**Crystals of space group C222 that contain gold: calculated formation energy, lattice parameter b and lattice parameter a**

For 14 crystals of space group C222 that contain gold I calculated the formation energy, lattice parameter b and lattice parameter a with r2SCAN in VASP 6.6.1. The results are in the table that follows.

| crystal | formation energy (eV/atom) | b (Å) | a (Å) |
|---|---|---|---|
| Sr2Au3PdGe4 | -0.5772 | 10.272 | 6.402 |
| AuSn2Sb2 | 0.1126 | 12.401 | 6.406 |
| AuPdBi8 | 0.0273 | 12.860 | 6.668 |
| NiAuSn8 | -0.0051 | 11.537 | 6.433 |
| AuSn2Bi2 | 0.0950 | 12.614 | 6.598 |
| CoAuSn8 | 0.0309 | 11.405 | 6.441 |
| Sr2AuPd3Ge4 | -0.6847 | 10.268 | 6.281 |
| CuAuSn8 | 0.0801 | 12.000 | 6.409 |
| Ga8AgAu | 0.0220 | 12.013 | 5.739 |
| AgAuBi8 | 0.1115 | 13.294 | 6.673 |
| AuPdSn8 | -0.0621 | 11.665 | 6.485 |
| AgAuSn8 | 0.0877 | 12.151 | 6.479 |
| In8AgAu | -0.0864 | 12.045 | 6.451 |
| AuSn8Sb | 0.1281 | 12.536 | 6.521 |

AgAuBi8 has the largest lattice parameter a in the table, at 6.673 Å, and Ga8AgAu the smallest lattice parameter a, at 5.739 Å. Crystals with a larger lattice parameter b tend to have a larger lattice parameter a as well, though not in every case.

One exception is AuSn2Sb2: its lattice parameter b is larger than that of AuPdSn8 (12.401 Å against 11.665 Å), yet its lattice parameter a is smaller (6.406 Å against 6.485 Å). Ga8AgAu and CoAuSn8 do not follow the tendency either. With 12.013 Å against 11.405 Å, Ga8AgAu has the larger lattice parameter b, but its lattice parameter a is smaller, at 5.739 Å compared with 6.441 Å for CoAuSn8.